Work function and mean nearest-neighbour distance of films with (110) faces

We calculated the work function and mean nearest-neighbour distance of 13 films with (110) faces with PBEsol, using GPAW 26.7.0. The results are collected in the table.

| crystal | crystal structure | film | work function (eV) | mean nearest-neighbour distance (Å) |
|---|---|---|---|---|
| Ca(110) | fcc | 9.6 Å | 2.874 | 3.813 |
| Na3Ag2Bi5(110) | – | 12 Å, Ag at the surface | 4.488 | 3.117 |
| Ta(110) | bcc | 18.5 Å | 4.838 | 2.804 |
| Al3Ag2(110) | – | 7 Å, Ag at the surface | 4.507 | 2.693 |
| W(110) | bcc | 6.7 Å | 4.925 | 2.674 |
| CuAu(110) | P4/mmm | 16.0 Å | 5.009 | 2.667 |
| TiZn(110) | CsCl type | 6.6 Å | 4.425 | 2.659 |
| HfCu(110) | CsCl type | 9.0 Å | 3.951 | 2.648 |
| TiW4(110) | C2/m | 8.4 Å | 4.463 | 2.580 |
| WMo(110) | Cmme | 7.7 Å | 4.395 | 2.570 |
| RuSi(110) | CsCl type | 16.5 Å | 5.035 | 2.481 |
| Al2Cu(110) | antifluorite | 4.1 Å | 4.480 | 2.464 |
| CoSi2(110) | fluorite | 3.8 Å | 4.852 | 2.274 |

The work function was largest for RuSi(110) (5.035 eV) and smallest for Ca(110) (2.874 eV). The mean nearest-neighbour distance did not follow the work function in any clear way here. Na3Ag2Bi5(110) and Al2Cu(110) had nearly the same work function (4.488 eV and 4.480 eV) but clearly different mean nearest-neighbour distances (3.117 Å and 2.464 Å).